Aluminium vacancies in crystals that contain aluminium: outward shift of the neighbours and maximum shift of a host atom

The outward shift of the neighbours and maximum shift of a host atom shown here for 13 aluminium vacancies in crystals that contain aluminium were not measured but calculated, with PBE as implemented in the unnamed code.

```
crystal      crystal structure                                                      defect  mean outward shift of neighbours (Å)  max. shift of a host atom (Å)
TiNbAl2Ru4                R-3m                                Al vacancy, cell of 31 atoms                                 0.004                           0.04
Zn3Al5Au4                P-42m                  Al vacancy (site 1 of 4), cell of 23 atoms                                 0.051                           0.05
AlNi                      R-3m                                Al vacancy, cell of 31 atoms                                -0.030                           0.07
Al3Pt2                   P-3m1                  Al vacancy (6-fold site), cell of 44 atoms                                 0.004                           0.07
Nb6AlSiC4                P-6m2                                Al vacancy, cell of 47 atoms                                -0.009                           0.07
Al5NiPt2Ru2               P4mm  Al vacancy (next to 6 Al, 4 Pt and 4 Ru), cell of 39 atoms                                -0.025                           0.07
AlN                          –                         Al vacancy, sheet, cell of 31 atoms                                 0.105                           0.10
ScHf3Al12                 P4mm                  Al vacancy (site 1 of 8), cell of 31 atoms                                -0.024                           0.11
NaAlO2                    R-3m                                Al vacancy, cell of 51 atoms                                 0.168                           0.18
YAlO3                     Pnma                                Al vacancy, cell of 39 atoms                                 0.150                           0.19
Al5Mo                     R-3c       Al vacancy (next to 10 Al and 2 Mo), cell of 35 atoms                                -0.074                           0.27
AlGa5As6                    R3                                Al vacancy, cell of 47 atoms                                -0.242                           0.28
LuYAl2O6                  Imm2                                Al vacancy, cell of 39 atoms                                 0.120                           0.29
```

Of the crystals in the table, the Al vacancy in LuYAl2O6 had the largest maximum shift of a host atom, at 0.29 Å, and the Al vacancy in TiNbAl2Ru4 the smallest, at 0.04 Å. No clear relation between the maximum shift of a host atom and the outward shift of the neighbours was evident in this table. Averaged over the 3 crystals that contain oxygen, the maximum shift of a host atom was 0.22 Å, compared with 0.11 Å for the remaining crystals.